The table lists the basal-plane Drude plasma energy, lattice parameter a and formation energy of 15 crystals of space group P4mm, calculated with PBE in VASP 6.6.1.

```
crystal     basal-plane Drude plasma energy (eV)  a (Å)  formation energy (eV/atom)
TiGaCoNi                                    3.92  3.030                       -0.42
TiAgRuW                                     4.04  3.106                        0.04
TiAlCoCu                                    4.31  2.837                       -0.36
TaWSi2Ge2                                   4.40  3.313                       -0.19
Al3NiIrRu                                   4.76  3.005                       -0.79
NiAgIr2                                     4.96  2.746                        0.16
TaAlCoRh                                    5.05  2.860                       -0.58
AlNiAgPt                                    5.07  2.971                       -0.25
TaAlCoNi                                    5.17  2.804                       -0.42
Al2Ni2CuPt                                  5.50  2.950                       -0.45
NiCu2Ag                                     5.64  2.734                        0.11
Fe2CoNi                                     5.85  2.463                        0.02
FePdRh2                                     5.94  2.714                        0.01
FeCo2Ni                                     6.31  2.504                       -0.01
FeCo2Pd                                     6.39  2.636                        0.02
```

The basal-plane Drude plasma energy is mostly lower where the lattice parameter a is larger, though not in every case. Al2Ni2CuPt and NiAgIr2 run against this tendency: Al2Ni2CuPt has the larger lattice parameter a (2.950 Å against 2.746 Å), yet its basal-plane Drude plasma energy is higher (5.50 eV against 4.96 eV). One more deviation occurs between AlNiAgPt and TiAlCoCu. Despite the larger lattice parameter a of AlNiAgPt (2.971 Å, compared with 2.837 Å for TiAlCoCu), its basal-plane Drude plasma energy is higher: 5.07 eV against 4.31 eV. For the 3 crystals that contain titanium, the mean basal-plane Drude plasma energy is 4.09 eV. For the remaining crystals it is 5.42 eV. The basal-plane Drude plasma energy ranges from 3.92 eV for TiGaCoNi to 6.39 eV for FeCo2Pd.